Table of density, formation energy and density of states near the Fermi level for crystals of space group R3m that contain nitrogen

For 6 crystals of space group R3m that contain nitrogen, the table gives the density, formation energy and density of states near the Fermi level as calculated with PBE+D3 using CP2K 2026.2.

| crystal | density (g/cm³) | formation energy (eV/atom) | DOS within 0.2 eV of the Fermi level (states/eV per atom) |
|---|---|---|---|
| In2SbN | 6.179 | 0.2721 | 0.4 |
| AlIn3SbN3 | 6.013 | 0.0534 | 0.3 |
| AlGaSbN | 5.003 | 0.0136 | 0.3 |
| Ga2AsN | 5.513 | -0.1180 | 0.1 |
| Al3GaAs2N2 | 4.230 | -0.4357 | 0.2 |
| Al4PN3 | 3.021 | -1.0597 | 0.1 |

In2SbN has the highest density in the table (6.179 g/cm³). The lowest belongs to Al4PN3 (3.021 g/cm³). In most cases, a crystal with a higher formation energy also has a higher density. Compared with Ga2AsN, AlGaSbN has the higher formation energy (0.0136 eV/atom against -0.1180 eV/atom) and still the lower density (5.003 g/cm³ against 5.513 g/cm³). Crystals that contain antimony, 3 in number, average 5.732 g/cm³ in density. The remaining ones average 4.255 g/cm³.